### Crystals that contain sulfur: calculated formation energy, elastic constant C12, elastic constant C11 and elastic constant C44

For 13 crystals that contain sulfur, the formation energy, elastic constant C12, elastic constant C11 and elastic constant C44 were calculated with PET-OMAD-S. The program used was UPET 0.3.1. The table below shows the results.

```
crystal,formation energy (eV/atom),C12 (GPa),C11 (GPa),C44 (GPa)
BaTaS3 (P6_3/mmc),-1.552,32.30,83.87,4.7
Hg8SeS7 (P3m1),-0.187,51.60,75.68,11.3
LuS (rock salt),-1.793,52.93,244.46,11.4
InTlSeS (P4/mmm),-0.343,45.15,72.16,14.4
InCuTeS (R3m),-0.273,50.52,80.18,14.9
Ge4Se3S (P4/mmm),-0.244,71.27,105.88,15.3
BeCd3Se2S2 (P3m1),-0.610,45.62,76.80,16.1
Cd3Te2S (I-4m2),-0.436,25.94,69.87,19.2
InAgS2 (I-42d),-0.431,55.78,73.40,22.4
Ga2CdS4 (I-4),-0.706,26.12,59.41,32.3
SiGe3S8 (R-3m),-0.377,30.65,122.34,39.6
Ge4SeS3 (R-3m),-0.267,36.98,117.44,60.5
Ta2CS (R-3m),-0.752,105.05,305.11,66.1
```

Of all crystals in the table, Hg8SeS7 has the highest formation energy and LuS the lowest. Knowing the formation energy of a crystal in this table does not tell us much about its elastic constant C11. Averaged over the 5 crystals that contain selenium, the formation energy is -0.330 eV/atom. Averaged over the rest, it is -0.790 eV/atom.